### Computed density of states near the Fermi level, volume per atom and formation energy of selected crystals of space group Cmmm that contain nitrogen

We calculated the density of states near the Fermi level, volume per atom and formation energy of 9 crystals of space group Cmmm that contain nitrogen with r2SCAN, using VASP. The results are collected in the table.

```
crystal   DOS within 0.2 eV of the Fermi level (states/eV per atom)  volume per atom (Å³)  formation energy (eV/atom)
HfW2N                                                          0.65                  14.6                       -0.37
Hf2TaN                                                         0.40                  16.1                       -0.90
YScGa2N4                                                       0.07                  11.5                       -0.97
V4CN3                                                          0.75                   8.8                       -1.03
Zr4CN                                                          0.57                  16.7                       -1.08
Hf4CN                                                          0.41                  15.7                       -1.10
Ti4CN                                                          0.52                  12.7                       -1.14
HfTi2N                                                         0.42                  14.8                       -1.15
HfTi3N4                                                        0.41                  10.1                       -1.95
```

The formation energy does not follow the volume per atom in any clear way here. HfW2N and HfTi2N have nearly the same volume per atom (14.6 Å³ and 14.8 Å³) but clearly different formation energy (-0.37 eV/atom and -1.15 eV/atom).

No crystal in the table exceeds the volume per atom of Zr4CN, which is 16.7 Å³, and none falls below that of V4CN3, which is 8.8 Å³. The series Ti4CN 12.7 Å³, Zr4CN 16.7 Å³, Hf4CN 15.7 Å³ replaces one element by the next heavier member of its group each time. The volume per atom goes up at some steps and down at others.